The table below holds the minimum direct gap and lattice parameter a of 15 crystals with the wurtzite structure, obtained from PBEsol+D3(BJ) calculations performed in SIESTA.

```
crystal  minimum direct gap (eV)   a (Å)
BN                           8.4  2.5388
GaSb                         0.2  4.2884
AlN                          4.3  3.1022
ZnO                          1.0  3.2241
CuCl                         1.1  3.6823
BeO                          7.6  2.6872
CdTe                         0.9  4.5405
ZnTe                         1.5  4.2809
MgTe                         2.7  4.5194
CdS                          1.3  4.0987
GaN                          2.0  3.1768
ZnS                          2.5  3.7738
SiC                          3.9  3.0730
GaP                          1.4  3.8242
AlAs                         1.9  3.9955
```

Crystals with a larger lattice parameter a tend to have a smaller minimum direct gap. Compared with ZnO, MgTe has a larger lattice parameter a, 4.5194 Å against 3.2241 Å, and nevertheless a larger minimum direct gap, 2.7 eV against 1.0 eV. For the 3 crystals that contain tellurium, the lattice parameter a averages 4.4469 Å, compared with 3.4554 Å for the rest.